Net spin moment per atom and degree of spin polarisation near the Fermi level for a set of crystals of space group P6/mmm

Below are 7 crystals of space group P6/mmm with their net spin moment per atom and degree of spin polarisation near the Fermi level, all calculated with PBEsol using FLEUR MaX-R8.1. Structures: relaxed with PBE before the calculations reported here.

\begin{tabular}{lrr}
\hline
crystal & net moment per atom (μB) & degree of spin polarisation (\%) \\
\hline
CaNi5 & 0.371 & 51.9 \\
LaNi5 & 0.216 & 30.0 \\
HfCo3P2 & 0.111 & 21.2 \\
HfAl2Co3 & 0.086 & 31.1 \\
LaCo5 & 1.157 & 80.3 \\
ErZn5 & 0.404 & 88.5 \\
CrB2 & 0.316 & 46.1 \\
\hline
\end{tabular}

Where the degree of spin polarisation near the Fermi level is higher, the net spin moment per atom tends to be larger as well. Compare HfAl2Co3 and LaNi5: HfAl2Co3 has the higher degree of spin polarisation near the Fermi level (31.1 %, 30.0 %), but the smaller net spin moment per atom (0.086 μB, 0.216 μB). Of these, LaCo5 has the largest net spin moment per atom (1.157 μB) and HfAl2Co3 the smallest net spin moment per atom (0.086 μB).